### Calculated minimum direct gaps of crystals of space group P4/mmm

This table holds calculated minimum direct gaps for 9 crystals of space group P4/mmm. I ran the calculations in FLEUR MaX-R8.1 at the WC level. For the structures I relied on a prior relaxation with PBE. I did not calculate the mean atomic mass. It follows directly from the formula of each crystal.

```
crystal    minimum direct gap (eV)  mean atomic mass (u)
Ba2HfPbO6                     0.42                  75.6
LiZr2AsO6                     1.04                  36.0
LiZr2SbO6                     1.98                  40.7
SrCaSn2O6                     1.99                  46.1
SrCaTi2O6                     2.07                  31.9
LiZr2BiO6                     2.32                  49.4
Mg3ZnO4                       3.23                  25.3
Rb5ICl4                       3.89                  69.6
Rb2BrCl                       4.07                  71.6
```

Of the crystals listed, Rb2BrCl has the largest minimum direct gap (4.07 eV) and Ba2HfPbO6 the smallest minimum direct gap (0.42 eV). The mean atomic mass and the minimum direct gap do not appear to be related in any clear way here. In the series LiZr2AsO6 1.04 eV, LiZr2SbO6 1.98 eV, LiZr2BiO6 2.32 eV, only one element changes, and the minimum direct gap increases at every step.

These results say nothing about whether each crystal can be made. Some of the crystals have so far been described only on paper.